### Density and lattice parameter a of crystals of space group P3m1 that contain sulfur

This table covers 15 crystals of space group P3m1 that contain sulfur. Its columns give the density and lattice parameter a. The numbers come from PET-MAD-S 1.6+D3(BJ) calculations run in UPET 0.3.1. One column is different from the others. The mean atomic mass comes from the formula, not from the calculations.

```
crystal      density (g/cm³)  a (Å)  mean atomic mass (u)
Hg3SeS2                 7.68   4.23                   124
In4TeSe2S               5.40   4.05                    97
W2Mo2Se7S               7.79   3.28                    95
In8Te2Se3S3             5.28   4.03                    94
Hf5Se4S6                6.63   3.68                    93
Cd3SeS2                 5.11   4.19                    80
ZnCd2SeS2               4.98   4.08                    72
Sn3Se2S4                4.96   3.72                    71
HfGeSeS3                5.42   3.54                    71
MgCdSeS                 4.07   4.15                    62
Zn3SeS2                 4.63   3.85                    57
CaZnSeS                 3.43   4.14                    54
GeSnS4                  4.15   3.54                    53
MgCdS2                  3.53   4.07                    50
Zn2Be2SeS3              3.86   3.65                    40
```

Let us start with the lattice parameter a. Hg3SeS2 has the largest lattice parameter a in the table, at 4.23 Å. W2Mo2Se7S has the smallest, at 3.28 Å. Next, compare the density with the lattice parameter a. In this table, the two show no clear relation. Follow the lattice parameter a along Zn3SeS2 3.85 Å, Cd3SeS2 4.19 Å, Hg3SeS2 4.23 Å. It increases each time the changing element moves one row down its group. A calculation does not prove that a crystal can be made. Some of these crystals exist only on paper.